## Density and volume per atom of crystals that contain germanium

The table holds calculated density and volume per atom. It covers 10 crystals that contain germanium. The calculations used PBE in the unnamed code. Unlike the other columns, the mean atomic mass follows from the formula.

```
crystal,density (g/cm³),volume per atom (Å³),mean atomic mass (u)
Cs3Ge (I4/mmm),3.84,50.99,117.84
RbGeBr2 (P-6m2),4.06,32.47,79.48
Ge3SnTe4 (I4/mmm),6.14,28.64,105.88
Ge2S (I4/mmm),5.23,18.76,59.11
SiGe2N (P6/mmm),4.40,17.68,46.84
AlGeSbH2 (P-1),4.45,16.68,44.68
FeGe (rock salt),7.05,15.12,64.24
CuGe (P4/mmm),7.50,15.07,68.09
CrMo3Ge8 (P4/mmm),8.46,15.07,76.74
SiGe3O8 (C2/m),5.57,9.30,31.16
```

- CrMo3Ge8 has the highest density in the table, 8.46 g/cm³. Cs3Ge has the lowest density, 3.84 g/cm³.
- As a rule, the density is lower where the volume per atom is larger. The rule is not strict.
- An exception: Ge3SnTe4 has a larger volume per atom than AlGeSbH2 (28.64 Å³ against 16.68 Å³). Its density is higher all the same (6.14 g/cm³ against 4.45 g/cm³).
- Larger volume per atom lowers density. Heavier atoms raise it. In Ge3SnTe4 the second effect wins: its mean atomic mass is 105.88 u, while that of AlGeSbH2 is 44.68 u. So Ge3SnTe4 is denser.